### Properties of crystals that contain nitrogen: electronic permittivity and minimum direct gap

Calculations with AM05, performed in VASP, provide the electronic permittivity and minimum direct gap of the 7 crystals that contain nitrogen shown below. Structural relaxation preceded the calculations and was carried out with r2SCAN. The chemical formula fixes the mean atomic mass, so this quantity requires no calculation.

| crystal | structure | electronic relative permittivity | mean atomic mass (u) | minimum direct gap (eV) |
|---|---|---|---|---|
| Mg2ZnC3N6 | C2/m | 3.794 | 20 | 3.20 |
| CaAlNO | Pmc2_1 | 4.246 | 24 | 2.39 |
| CuCSN | P6_3mc | 4.778 | 30 | 2.42 |
| AlCdNO | Pmc2_1 | 5.205 | 42 | 1.57 |
| BeAl2SiN4 | I-42m | 4.594 | 18 | 3.30 |
| GeN2 | Pa-3 | 7.179 | 34 | 3.02 |
| ZnAlNO | Pmc2_1 | 4.489 | 31 | 2.43 |

Among these crystals, GeN2 shows the highest electronic permittivity (7.179), while Mg2ZnC3N6 shows the lowest (3.794). A higher electronic permittivity tends to go with a higher mean atomic mass, although the relation is not strict. Compared with CaAlNO, BeAl2SiN4 has a higher electronic permittivity (4.594 versus 4.246) but a lower mean atomic mass (18 u versus 24 u), contrary to the general pattern.

Such calculations leave open whether all the crystals listed can be made, and some exist only as theoretical structures.